### A table of minimum direct gaps for crystals of space group R-3m

For 7 crystals of space group R-3m, the following table gives the minimum direct gaps as calculated with vdW-DF-cx in Quantum ESPRESSO 7.5. The atomic positions and cell shapes were relaxed in advance, using PBE. The mean atomic mass is included for reference and follows from the formula alone.

| crystal | mean atomic mass (u) | minimum direct gap (eV) |
|---|---|---|
| NaLiP2F12 | 20.0 | 7.28 |
| NaScF4 | 24.0 | 6.17 |
| NaLiSb2F12 | 31.3 | 4.82 |
| NaLiBi2F12 | 42.2 | 2.50 |
| CsNaF2 | 48.5 | 5.60 |
| Sc2In3N5 | 50.4 | 1.35 |
| Pb2TeSe | 155.2 | 0.64 |

The minimum direct gap and the mean atomic mass mostly pull in opposite directions here: a larger minimum direct gap usually comes with a lower mean atomic mass. Not all crystals follow this pattern. The minimum direct gap is larger for CsNaF2 (5.60 eV) than for NaLiSb2F12 (4.82 eV), whereas the mean atomic mass of CsNaF2 (48.5 u) is higher than that of NaLiSb2F12 (31.3 u). The minimum direct gap ranges from 0.64 eV for Pb2TeSe up to 7.28 eV for NaLiP2F12.